Status of the Fermi velocity and density of states near the Fermi level calculations for crystals of the CsCl type

In this round I calculated Fermi velocity and density of states near the Fermi level for 9 crystals of the CsCl type using GPAW with SCAN, and I list the values here. The crystal structures used here had already been relaxed with PBEsol before I ran these calculations. The column of mean atomic mass is derived from the formula of each crystal rather than calculated.

| crystal | mean atomic mass (u) | mean Fermi velocity (×10⁵ m/s) | DOS within 0.2 eV of the Fermi level (states/eV per atom) |
|---|---|---|---|
| CdAu | 155 | 15.7 | 0.239 |
| LuY | 132 | 2.9 | 1.848 |
| FePt | 125 | 3.9 | 1.050 |
| InRh | 109 | 4.0 | 0.512 |
| FePd | 81 | 3.7 | 1.020 |
| AlPd | 67 | 10.4 | 0.299 |
| FeNi | 57 | 3.3 | 1.208 |
| CoSi | 44 | 4.0 | 0.285 |
| NiSi | 43 | 7.3 | 0.243 |

On the whole, a lower density of states near the Fermi level is mostly found in the crystals whose Fermi velocity is higher. The trend does not hold for FePt and FePd. Although the Fermi velocity of FePt is higher (3.9 ×10⁵ m/s compared with 3.7 ×10⁵ m/s), its density of states near the Fermi level of 1.050 states/eV per atom is higher than the 1.020 states/eV per atom of FePd. Of the crystals in the table, LuY has the highest density of states near the Fermi level (1.848 states/eV per atom) and CdAu the lowest density of states near the Fermi level (0.239 states/eV per atom). The density of states near the Fermi level shows no steady direction along FeNi 1.208 states/eV per atom, FePd 1.020 states/eV per atom, FePt 1.050 states/eV per atom, where one element is replaced by the next one down its group.